Point defects in crystals that contain palladium and their distance to the site's neighbours, density of states near the Fermi level and change in volume per atom

The following table contains calculated values: the distance to the site's neighbours, density of states near the Fermi level and change in volume per atom of 12 point defects in crystals that contain palladium, obtained with PBE in VASP.

| crystal | crystal structure | defect | mean distance to neighbours (Å) | DOS within 0.4 eV of the Fermi level (states/eV per atom) | change in volume (%) |
|---|---|---|---|---|---|
| Y3Pd4 | R-3 | 6.25% Au | 3.00 | 0.5 | 0.6 |
| In3Pd5 | Pbam | 8.33% Al | 2.85 | 0.4 | -1.2 |
| LiPdPt6 | P4/mmm | Cd-doped, cell of 32 atoms | 2.82 | 1.1 | 1.7 |
| TiPdSi2 | P2_1/m | 12.5% Sn | 2.80 | 0.5 | 4.3 |
| CaPd2Ge2 | I4/mmm | Bi-doped, −1.5% biaxial strain in the (001) plane, cell of 25 atoms | 2.77 | 0.5 | 2.4 |
| PdBi | NiAs type | 12.5% Sb | 2.76 | 0.5 | -1.2 |
| PdSbTe | P2_13 | Pt-doped, cell of 24 atoms | 2.74 | 0.4 | 0.0 |
| Al3Pd2 | P-3m1 | Cd-doped, cell of 30 atoms | 2.70 | 0.3 | 1.7 |
| Co2PdPtSi2 | P-4m2 | Au-doped, cell of 24 atoms | 2.67 | 0.5 | 0.8 |
| PdSe2 | Pa-3 | Te-doped, cell of 24 atoms | 2.67 | 0.6 | 1.4 |
| LaPd2Si2 | I4/mmm | 10% Al, +1.5% biaxial strain in the (001) plane | 2.56 | 0.6 | 0.6 |
| SrZnPdSi2 | I-4m2 | Au-doped, cell of 25 atoms | 2.54 | 0.3 | 0.7 |

The distance to the site's neighbours does not follow the density of states near the Fermi level in any evident way here. Of the crystals listed, Y3Pd4 with 6.25% Au has the largest distance to the site's neighbours, 3.00 Å, and Au-doped SrZnPdSi2 the smallest, 2.54 Å. The 4 crystals that contain silicon have a mean distance to the site's neighbours of 2.64 Å, while the others have one of 2.79 Å.